## Single layers: mean nearest-neighbour distance, minimum direct gap, effective electron mass and effective hole mass

Shown below are 6 single layers with their mean nearest-neighbour distance, minimum direct gap, effective electron mass and effective hole mass. All values were calculated with SCAN using VASP.

```json
[
  {"crystal": "AlGaIn2Te2Se2", "mean nearest-neighbour distance (Å)": 2.570, "minimum direct gap (eV)": 1.50, "electron mass (mₑ)": 0.20, "hole mass (mₑ)": 0.254},
  {"crystal": "BN", "mean nearest-neighbour distance (Å)": 1.442, "minimum direct gap (eV)": 5.30, "electron mass (mₑ)": 0.93, "hole mass (mₑ)": 0.639},
  {"crystal": "AlN", "mean nearest-neighbour distance (Å)": 1.790, "minimum direct gap (eV)": 4.12, "electron mass (mₑ)": 0.53, "hole mass (mₑ)": 1.471},
  {"crystal": "Sb2Te3", "mean nearest-neighbour distance (Å)": 2.911, "minimum direct gap (eV)": 0.82, "electron mass (mₑ)": 0.10, "hole mass (mₑ)": 0.521},
  {"crystal": "GaN", "mean nearest-neighbour distance (Å)": 1.839, "minimum direct gap (eV)": 2.81, "electron mass (mₑ)": 0.24, "hole mass (mₑ)": 1.187},
  {"crystal": "AlGaTl2Te2Se2", "mean nearest-neighbour distance (Å)": 2.546, "minimum direct gap (eV)": 1.03, "electron mass (mₑ)": 0.18, "hole mass (mₑ)": 0.255}
]
```

The largest effective hole mass in the table belongs to AlN (1.471 mₑ), the smallest to AlGaIn2Te2Se2 (0.254 mₑ). The mean nearest-neighbour distance and the effective hole mass broadly move in opposite directions: where the mean nearest-neighbour distance is larger, the effective hole mass is mostly smaller. One counterexample is AlN, whose mean nearest-neighbour distance of 1.790 Å is larger than that of BN (1.442 Å), although its effective hole mass, 1.471 mₑ, is larger than the 0.639 mₑ of BN. The 3 crystals that contain tellurium have a mean effective hole mass of 0.343 mₑ, compared with 1.099 mₑ for the others.